# C-axis product of resistivity and mean free path, lattice parameter c, density and density of states near the Fermi level of crystals of space group R3m that contain silver

For this table we took 6 crystals of space group R3m that contain silver and ran PBE calculations in VASP 6.6.1 to get their c-axis product of resistivity and mean free path, lattice parameter c, density and density of states near the Fermi level.

| crystal | c-axis product of resistivity and mean free path (×10⁻¹⁶ Ω m²) | c (Å) | density (g/cm³) | DOS within 0.2 eV of the Fermi level (states/eV per atom) |
|---|---|---|---|---|
| TiAl2Ag | 36.35 | 27.93 | 5.181 | 0.7 |
| Al2NiAg | 11.17 | 25.66 | 6.073 | 0.5 |
| Al2Cu2Ag | 11.42 | 31.84 | 6.526 | 0.3 |
| Ti2Cu2Ag | 12.79 | 34.07 | 7.168 | 1.1 |
| AlCu3Ag | 11.15 | 32.01 | 7.735 | 0.3 |
| Co2Cu2Ag | 9.45 | 32.55 | 9.100 | 0.9 |

On the whole, density and c-axis product of resistivity and mean free path pulled in opposite directions here. Where the density was higher, the c-axis product of resistivity and mean free path was mostly smaller. One exception was Ti2Cu2Ag against Al2NiAg. Ti2Cu2Ag had the higher density (7.168 g/cm³ against 6.073 g/cm³), yet its c-axis product of resistivity and mean free path was larger, 12.79 ×10⁻¹⁶ Ω m² against 11.17 ×10⁻¹⁶ Ω m². TiAl2Ag stood out with the largest c-axis product of resistivity and mean free path of the set, 36.35 ×10⁻¹⁶ Ω m², and Co2Cu2Ag with the smallest c-axis product of resistivity and mean free path, 9.45 ×10⁻¹⁶ Ω m². We kept in mind that PBE usually overestimates volumes slightly, so its densities run slightly low.